**Calculated values of maximum zone-centre phonon frequency without LO shift, Debye temperature and shear modulus for crystals of space group P4/mmm**

In the table that follows, 10 crystals of space group P4/mmm are listed together with their maximum zone-centre phonon frequency without LO shift, Debye temperature and shear modulus. These values were not measured but calculated, with PBE in the unnamed code. The mean atomic mass listed in the table followed from the formula alone, not from the calculations.

```
crystal    max. phonon at Γ, no LO shift (cm⁻¹)  elastic Debye temperature (K)  shear modulus (GPa)  mean atomic mass (u)
Sc2CN                                       505                         759.52                  111                    29
Ba2TiRuO6                                   602                         525.84                   93                    52
Ba2ZrSnO6                                   678                         499.44                   90                    58
ZnSnPF                                      349                         240.86                   19                    59
GaInS2                                      231                         265.26                   24                    62
TiAu2MoO6                                   709                         343.52                   48                    63
BaSnSO2                                     436                         391.59                   57                    64
BaSnSeO2                                    359                         335.34                   46                    73
BaSnTeO2                                    212                         263.37                   31                    83
Ta2SiC                                      482                         429.05                  116                   100
```

The shear modulus ranged from 19 GPa for ZnSnPF to 116 GPa for Ta2SiC. As a tendency, the shear modulus increased along with the Debye temperature across the table. An exception was found in Ba2TiRuO6 and Ta2SiC. Although the Debye temperature was higher for Ba2TiRuO6 (525.84 K) than for Ta2SiC (429.05 K), the shear modulus of Ba2TiRuO6 was lower: 93 GPa against 116 GPa.